I ran PET-OMat-S calculations in UPET 0.3.1 for 13 crystals that contain carbon, and the table collects the resulting shear modulus and elastic constant C33.

| crystal | structure | shear modulus (GPa) | C33 (GPa) |
|---|---|---|---|
| Si7Ge4C3 | R3m | 51.82 | 238.94 |
| TaWMo2CN3 | P3m1 | 210.80 | 712.52 |
| Nb3WMo2C3 | P3m1 | 115.54 | 418.32 |
| Ta2NbC3 | I4/mmm | 175.38 | 615.40 |
| Ta3NbC2 | P3m1 | 107.20 | 435.26 |
| ZrTaC | P3m1 | 72.37 | 329.21 |
| ZrTa6C7 | R-3m | 181.85 | 488.23 |
| Cs4AuRhC4 | P-3m1 | 9.96 | 210.08 |
| V4WCN4 | P3m1 | 219.40 | 783.64 |
| NbWMo2Si2C2 | P3m1 | 115.32 | 436.36 |
| HfNb3Mo2C3 | P3m1 | 89.01 | 369.74 |
| V8Al2C3N3 | P3m1 | 145.44 | 380.96 |
| TaVCN | P3m1 | 185.07 | 734.14 |

Of all the crystals in the table, V4WCN4 has the highest shear modulus, 219.40 GPa. The lowest shear modulus, 9.96 GPa, belongs to Cs4AuRhC4. The shear modulus and the elastic constant C33 largely move in step: the higher the one, the higher the other, as a rule.

The tendency does not hold for V8Al2C3N3 compared with Ta3NbC2. Although the shear modulus of V8Al2C3N3 is higher (145.44 GPa against 107.20 GPa), its elastic constant C33, 380.96 GPa, is lower than the 435.26 GPa of Ta3NbC2. Averaging the shear modulus gives 190.18 GPa for the 4 crystals that contain nitrogen and 102.05 GPa for all the others.